Listed are 16 point defects in crystals that contain oxygen. For each, maximum atomic orbital moment and maximum gap near the Fermi level were calculated with PBEsol+SOC, using VASP. The calculations use structures previously relaxed with r2SCAN.

| crystal | crystal structure | defect | max. orbital moment of an atom (μB) | max. gap near the Fermi level (eV) |
|---|---|---|---|---|
| Mg6NiO8 | Fm-3m | Mg interstitial, cell of 31 atoms | 0.110 | 2.0 |
| Y2Si2O7 | C2/m | Hf-doped, cell of 33 atoms | 0.139 | 4.3 |
| SrTiO3 | I4/mcm | Mn-doped, cell of 40 atoms | 0.023 | 1.4 |
| TaInO4 | P2/c | Ge-doped, cell of 24 atoms | 0.001 | 3.1 |
| Ta2O5 | Pmmn | 25% Al | 0.003 | 1.1 |
| HfO2 | P2_1/c | 25% Cd | 0.011 | 3.5 |
| MgO | rock salt | Au-doped, cell of 32 atoms | 0.310 | 1.5 |
| LaTaO4 | Cmc2_1 | Ba-doped, cell of 24 atoms | 0.006 | 3.1 |
| Mg4NiO5 | C2/m | Ga-doped, cell of 50 atoms | 0.138 | 1.0 |
| Li3TaO4 | I-43m | Zn-doped, cell of 32 atoms | 0.052 | 3.1 |
| SiO2 | rutile | 25% Na | 0.003 | 4.0 |
| PbTiO3 | P4mm | Rh-doped, cell of 40 atoms | 0.538 | 1.3 |
| YAlO3 | Pnma | 4.17% P | 0.004 | 3.3 |
| ZrO2 | Pca2_1 | 25% Ca | 0.005 | 3.3 |
| In2O3 | R-3c | 25% Li | 0.003 | 2.0 |
| GeO2 | P4_12_12 | In-doped, cell of 24 atoms | 0.003 | 2.4 |

Among the crystals listed, maximum atomic orbital moment is largest for Rh-doped PbTiO3 and smallest for Ge-doped TaInO4, with 0.538 μB and 0.001 μB respectively. Maximum gap near the Fermi level and maximum atomic orbital moment show no clear relation in this table.